### Computed density, band gap and mean nearest-neighbour distance for a set of crystals that contain barium

Listed below are 8 crystals that contain barium together with their density, band gap and mean nearest-neighbour distance, as calculated with AM05 in Quantum ESPRESSO 7.5.

```
crystal          structure  density (g/cm³)  band gap (eV)  mean nearest-neighbour distance (Å)
BaWO3     cubic perovskite             9.44          0.000                                2.177
BaPbO3                Imma             8.22          0.253                                2.280
BaAg2O2              P-3m1             7.59          0.000                                2.492
BaCu2S2             I4/mmm             5.94          0.356                                2.534
BaLiAs               P-6m2             4.56          0.563                                2.884
Ba2PI                 R-3m             4.50          1.287                                3.310
BaMg2Sb2             P-3m1             4.47          0.849                                3.015
BaClF         half-Heusler             3.95          6.021                                2.968
```

The mean nearest-neighbour distance spans a range from 2.177 Å for BaWO3 to 3.310 Å for Ba2PI. As a rule, crystals with a higher density tend to have a smaller mean nearest-neighbour distance, though the tendency is not strict. A counterexample is provided by Ba2PI and BaClF. With a density of 4.50 g/cm³, Ba2PI lies above BaClF at 3.95 g/cm³, but its mean nearest-neighbour distance, at 3.310 Å, is larger than the 2.968 Å found for BaClF.